**Calculated ionisation energy, minimum direct gap and electron affinity for single layers that contain chlorine**

For this table I ran VASP 6.6.1 with HSE06 on 12 single layers that contain chlorine and took their ionisation energy, minimum direct gap and electron affinity from the output. The crystal structures I started from were relaxed with PBEsol.

| crystal | ionisation energy (eV) | minimum direct gap (eV) | electron affinity (eV) |
|---|---|---|---|
| CuCl | 6.70 | 3.301 | 3.430 |
| Sb2BrClO2 | 7.32 | 2.804 | 4.597 |
| HfSnN2Cl2 | 7.81 | 3.541 | 5.144 |
| Bi2BrClO2 | 7.92 | 3.658 | 4.326 |
| NaBiCl4 | 8.19 | 4.035 | 4.391 |
| MgHgCl4 | 8.45 | 4.190 | 4.271 |
| CdGeCl6 | 8.68 | 4.133 | 4.552 |
| InClO | 8.70 | 4.520 | 4.441 |
| ZnCl2 | 8.74 | 6.303 | 2.458 |
| CaZnCl4 | 8.91 | 5.956 | 3.043 |
| ScCl3 | 9.09 | 5.543 | 3.558 |
| LuCl3 | 9.36 | 6.858 | 2.502 |

I get the largest electron affinity for HfSnN2Cl2 (5.144 eV) and the smallest electron affinity for ZnCl2 (2.458 eV). As far as I can see, minimum direct gap tends to drop as electron affinity rises in this set. An exception I noticed is InClO: its electron affinity of 4.441 eV is above the 3.430 eV of CuCl, but its minimum direct gap, 4.520 eV, is larger than the 3.301 eV I get for CuCl.